# Calculated formation energy and Young's modulus of crystals that contain tungsten

We report the formation energy and Young's modulus of 14 crystals that contain tungsten, calculated at the PET-MAD-S 1.6 level with UPET 0.3.1.

| crystal | formation energy (eV/atom) | Young's modulus (GPa) |
|---|---|---|
| Cs2WCl6 (Fm-3m) | -1.6265 | 19.22 |
| ReWS6 (P4/mmm) | 0.0221 | 106.62 |
| NbW (Cmmm) | -0.0429 | 185.48 |
| NbW2Mo2 (Fmmm) | -0.0175 | 241.83 |
| WAs2 (Cmc2_1) | -0.0294 | 255.12 |
| NbW3 (Fm-3m) | -0.0403 | 260.02 |
| Ti2WMoSi4Ge4 (C2) | -0.2833 | 280.27 |
| W10Si5Ge (Fmm2) | -0.1000 | 325.29 |
| Ru11W (R32) | -0.0143 | 355.97 |
| PtIrW2 (Pmm2) | -0.2980 | 373.98 |
| W2SiC (P-6m2) | -0.0771 | 374.57 |
| W6C5 (C2/m) | 0.1221 | 460.86 |
| VWCN (Pmn2_1) | -0.6811 | 554.67 |
| WMoB8 (C2/m) | -0.1894 | 637.05 |

No clear relation between formation energy and Young's modulus is apparent in this table. The highest formation energy in the table belongs to W6C5 (0.1221 eV/atom), the lowest to Cs2WCl6 (-1.6265 eV/atom).